## Band gap and effective hole mass for a set of crystals that contain bromine

In the table below are the band gap and effective hole mass of 8 crystals that contain bromine. These values were not taken from elsewhere but calculated by us with PBEsol in SIESTA. We took the crystal structures as relaxed earlier with r2SCAN. Unlike the other columns, the mean atomic mass was not calculated but taken from the formula of each crystal.

```
crystal                mean atomic mass (u)  band gap (eV)  hole mass (mₑ)
Cs2ZrI3Br3 (R3m)                        109           1.91             0.8
Cs3RbPb4Br12 (Pm)                       114           2.79             1.6
Cs2AgBiI2Br4 (I4/mmm)                   116           0.96             0.3
CsRbPb2Br6 (Pmn2_1)                     111           2.78             1.5
Cs2Tl2Br3Cl3 (Fmm2)                     102           0.61             0.5
CsRb3Pb4Br12 (Pm)                       109           2.76             1.5
Cs2AgBiI4Br2 (I4/mmm)                   125           0.88             0.4
La2C2BrN4Cl (Pm)                         47           3.19             5.0
```

On the whole, crystals with a larger effective hole mass also tend to have a larger band gap, although the trend is not without exceptions. The comparison between Cs2Tl2Br3Cl3 and Cs2AgBiI2Br4 runs the other way. Although the effective hole mass of Cs2Tl2Br3Cl3 is larger, at 0.5 mₑ against 0.3 mₑ, its band gap is smaller, at 0.61 eV against 0.96 eV. The 3 crystals that contain iodine have a mean effective hole mass of 0.5 mₑ, against 2.0 mₑ for the remaining ones. Among these crystals, La2C2BrN4Cl has the largest effective hole mass, at 5.0 mₑ, while Cs2AgBiI2Br4 has the smallest, at 0.3 mₑ.

Band gaps calculated with PBEsol are usually smaller than measured ones.